## Point defects in crystals that contain phosphorus and their change in volume per atom and distance to the site's neighbours

The table below covers 11 point defects in crystals that contain phosphorus. The change in volume per atom and distance to the site's neighbours in it were calculated with CHGNet 0.3.0, using the chgnet package.

```
crystal,crystal structure,defect,change in volume (%),mean distance to neighbours (Å)
NbPO5,P4/nmm,"Zr-doped, cell of 28 atoms",1.46,2.05
BP,wurtzite,"Si-doped, cell of 36 atoms",0.65,2.05
In7As4P3,R3,"O-doped, cell of 28 atoms",-3.14,2.22
GaInP2,R3m,25% Zn,0.13,2.41
AlP,wurtzite,5.56% S,-1.20,2.44
MoP,WC type,5.56% S,-0.37,2.48
AlGa2P3,I-4m2,10% Mg,1.03,2.52
In3AsP2,P3m1,"Si-doped, cell of 24 atoms",-0.02,2.55
Fe2P,P-62m,8.33% Ni,0.48,2.69
Mo2As3P,Cm,11.1% Si,-0.89,2.71
Ta2VWP4,P3m1,25% Se,4.15,2.73
```

For change in volume per atom and distance to the site's neighbours, there's no clear pattern across the table.